Crystals of space group P6_3/m: refractive index, birefringence and mean nearest-neighbour distance

The table gives refractive index, birefringence and mean nearest-neighbour distance for 6 crystals of space group P6_3/m, calculated with r2SCAN in the unnamed plane-wave code.

```
crystal   long-wavelength refractive index  birefringence, extraordinary less ordinary index  mean nearest-neighbour distance (Å)
AcI3                                  2.11                                              0.08                                3.431
AcBr3                                 1.92                                              0.07                                3.208
AcCl3                                 1.79                                              0.06                                3.040
Ba4Ta2O9                              1.91                                             -0.10                                2.153
Ge3N4                                 2.19                                              0.03                                1.834
Si3N4                                 2.00                                              0.02                                1.732
```

Mean nearest-neighbour distance ranges from 1.732 Å for Si3N4 to 3.431 Å for AcI3. Birefringence and mean nearest-neighbour distance tend to rise together in this table.

The tendency fails for Ge3N4 and Ba4Ta2O9: birefringence 0.03 against -0.10, mean nearest-neighbour distance 1.834 Å against 2.153 Å. The crystal with the higher birefringence, Ge3N4, has the smaller mean nearest-neighbour distance. The mean nearest-neighbour distance rises at every step of AcCl3 3.040 Å, AcBr3 3.208 Å, AcI3 3.431 Å, where a single element is replaced by the next one down its group.